With Quantum ESPRESSO 7.5, the density of states near the Fermi level and Fermi velocity were computed at the LDA level for 16 crystals of two elements, which are collected in the following table. Unlike the other columns, the mean atomic mass is determined by the composition alone and does not come from the calculations.

| crystal | mean atomic mass (u) | DOS within 0.2 eV of the Fermi level (states/eV per atom) | mean Fermi velocity (×10⁵ m/s) |
|---|---|---|---|
| Ti2S (CdI2 type) | 42.60 | 0.57 | 2.3 |
| WMo2 (Fmmm) | 125.25 | 0.54 | 7.9 |
| Al2Au (antifluorite) | 83.64 | 0.30 | 11.0 |
| CuSi (CsCl type) | 45.82 | 0.39 | 12.0 |
| MoC (zinc blende) | 53.98 | 0.57 | 3.9 |
| MnCo (WC type) | 56.94 | 1.23 | 3.3 |
| Pd3Ir (P-3m1) | 127.87 | 1.66 | 2.5 |
| TaMo2 (I4/mmm) | 124.28 | 0.42 | 8.2 |
| CrP (NiAs type) | 41.48 | 0.59 | 3.6 |
| MgSc (CsCl type) | 34.63 | 1.25 | 3.1 |
| MnFe3 (C2/m) | 55.62 | 1.61 | 3.0 |
| NbMo (R-3m) | 94.43 | 0.83 | 6.1 |
| IrTe2 (CdI2 type) | 149.14 | 0.58 | 6.0 |
| MgZn (CsCl type) | 44.84 | 0.31 | 12.9 |
| LaIn (CsCl type) | 126.86 | 0.63 | 3.1 |
| InSi (zinc blende) | 71.45 | 0.64 | 7.2 |

Among the listed crystals, the density of states near the Fermi level of Pd3Ir is highest and that of Al2Au is lowest, with 1.66 states/eV per atom and 0.30 states/eV per atom respectively. For most crystals in the table, a higher Fermi velocity is accompanied by a lower density of states near the Fermi level. An exception to this tendency is NbMo: its Fermi velocity is higher than that of Ti2S (6.1 ×10⁵ m/s against 2.3 ×10⁵ m/s), yet its density of states near the Fermi level is higher (0.83 states/eV per atom against 0.57 states/eV per atom).